The table lists mean nearest-neighbour distance and formation energy for 16 crystals of space group P3m1 that contain sulfur, all calculated with PBE+D3(BJ) in VASP.

| crystal | mean nearest-neighbour distance (Å) | formation energy (eV/atom) |
|---|---|---|
| Ta2NbReS8 | 2.4441 | −0.98 |
| Ti2ReWS8 | 2.4059 | −0.96 |
| Ta2Mo2SeS7 | 2.4441 | −1.02 |
| ReSnSe2S2 | 2.5453 | −0.15 |
| NaGaSeS | 2.5342 | −0.26 |
| TiWSe2S2 | 2.4662 | −0.93 |
| TiSn2SeS5 | 2.5391 | −0.75 |
| GaIn3Se2S2 | 2.5557 | −0.53 |
| NbWSn2S8 | 2.5170 | −0.57 |
| Ti2Mo2Se5S3 | 2.4729 | −0.93 |
| In4TeSeS2 | 2.6504 | −0.45 |
| BiSb5S6 | 2.7550 | −0.30 |
| In2CdAg2S5 | 2.4672 | −0.30 |
| TiWSeS3 | 2.4350 | −1.00 |
| Sn4Se7S | 2.7911 | −0.19 |
| Al2Tl2Se3S | 2.5567 | −0.40 |

On the whole, crystals with a larger mean nearest-neighbour distance also have a higher formation energy, though not without exception. The trend fails for TiSn2SeS5 and In2CdAg2S5. Although the mean nearest-neighbour distance of TiSn2SeS5 is larger (2.5391 Å, against 2.4672 Å), its formation energy is lower, at −0.75 eV/atom against −0.30 eV/atom. The highest formation energy in the table is that of ReSnSe2S2 (−0.15 eV/atom), the lowest that of Ta2Mo2SeS7 (−1.02 eV/atom).